Calculated static permittivity and volume per atom for crystals that contain caesium

This table covers static permittivity and volume per atom for 19 crystals that contain caesium. The numbers come from calculations. They were run in the unnamed code with r2SCAN. The atomic mass column needs no calculation. The formula fixes it.

| crystal | mean atomic mass (u) | static relative permittivity | volume per atom (Å³) |
|---|---|---|---|
| Cs2IBr (R-3m) | 118 | 5.1 | 53.7 |
| Cs2PtCl4 (P4/mmm) | 86 | 4.6 | 37.4 |
| Cs2ZrBr6 (Fm-3m) | 93 | 6.6 | 36.9 |
| Cs2Ca2AsP (P4mm) | 75 | 11.4 | 36.0 |
| CsCdBr3 (P6_3/mmc) | 97 | 9.8 | 35.3 |
| CsMgBr3 (P6_3/mmc) | 79 | 7.8 | 33.3 |
| Cs2TeCl6 (Fm-3m) | 67 | 6.7 | 32.8 |
| Cs2LiLaCl6 (Fm-3m) | 62 | 10.0 | 30.9 |
| Cs2PtCl6 (Fm-3m) | 75 | 5.0 | 30.7 |
| Cs3KTl4O4 (P1) | 110 | 10.4 | 27.7 |
| CsKTl2O2 (P-1) | 102 | 10.0 | 26.6 |
| CsK3Tl4O4 (P1) | 94 | 9.9 | 25.2 |
| Cs2SnF6 (Fm-3m) | 55 | 5.8 | 21.4 |
| Cs2PtF6 (Fm-3m) | 64 | 4.9 | 20.5 |
| Cs2YAgF6 (Fm-3m) | 58 | 10.3 | 19.6 |
| CsNbO3 (P4mm) | 55 | 31.6 | 18.1 |
| Cs2LiGaH4F2 (C2/m) | 38 | 8.2 | 16.4 |
| CsKNb2O6 (R3m) | 45 | 16.5 | 14.1 |
| CsBe2BO3F2 (R32) | 28 | 4.9 | 13.6 |

Sort the crystals by volume per atom. The static permittivity then shows no clear order. The top value of the static permittivity belongs to CsNbO3: 31.6. The bottom value belongs to Cs2PtCl4: 4.6. Keep one limit in mind. The calculations do not show which crystals can be made. Some exist only in theory.